### Computed maximum atomic spin moment and density of states near the Fermi level for films with (100) faces

The table lists the maximum atomic spin moment and density of states near the Fermi level of 21 films with (100) faces. All values were calculated with r2SCAN in VASP. All structures were first relaxed with PBE.

| crystal | crystal structure | film | max. spin moment of an atom (μB) | DOS within 0.2 eV of the Fermi level (states/eV per atom) |
|---|---|---|---|---|
| Ni3Pd2(100) | C2/m | 3.7 Å | 1.05 | 0.991 |
| Fe2Ni3(100) | – | 7 Å, Ni at the surface | 3.12 | 0.950 |
| Co3Ni2PtIr2(100) | – | 10 Å, Pt at the surface | 2.11 | 0.932 |
| AlCo3Ni2Ir2(100) | – | 10 Å, Al at the surface | 2.01 | 0.925 |
| Fe2CoNi2(100) | – | 7 Å, Co at the surface | 3.07 | 0.904 |
| FeNi2(100) | I4/mmm | 3.8 Å | 3.13 | 0.898 |
| Fe2Ni2Pt(100) | – | 7 Å, Pt at the surface | 3.16 | 0.823 |
| Ni4Pt3(100) | C2/m | 16.0 Å | 1.01 | 0.798 |
| Fe2SiGe(100) | P2_1 | 13.7 Å | 2.54 | 0.659 |
| YMnAs2(100) | P4/nmm | 3.9 Å | 3.29 | 0.634 |
| CrP(100) | Pnma | 8.0 Å | 2.22 | 0.625 |
| Al3Co5Cu5Sn2(100) | – | 7 Å, Sn at the surface | 1.78 | 0.593 |
| YTiSi(100) | P4/nmm | 4.0 Å | 0.93 | 0.565 |
| VAl3(100) | I4/mmm | 5.7 Å | 1.76 | 0.545 |
| NaFeAs(100) | – | 8 Å, As at the surface | 2.56 | 0.544 |
| Fe2As(100) | P4/nmm | 5.5 Å | 2.87 | 0.534 |
| Na2Fe2SnAs(100) | – | 8 Å, Sn at the surface | 2.75 | 0.502 |
| LiFeAs(100) | P4/nmm | 7.6 Å | 2.52 | 0.452 |
| MgMnGe(100) | P4/nmm | 9.7 Å | 3.66 | 0.438 |
| CoRuSi2(100) | P2_1 | 9.2 Å | 0.68 | 0.424 |
| Co2PtRuSi4(100) | – | 9 Å, Pt at the surface | 1.01 | 0.350 |

We find no clear link between the maximum atomic spin moment and the density of states near the Fermi level here.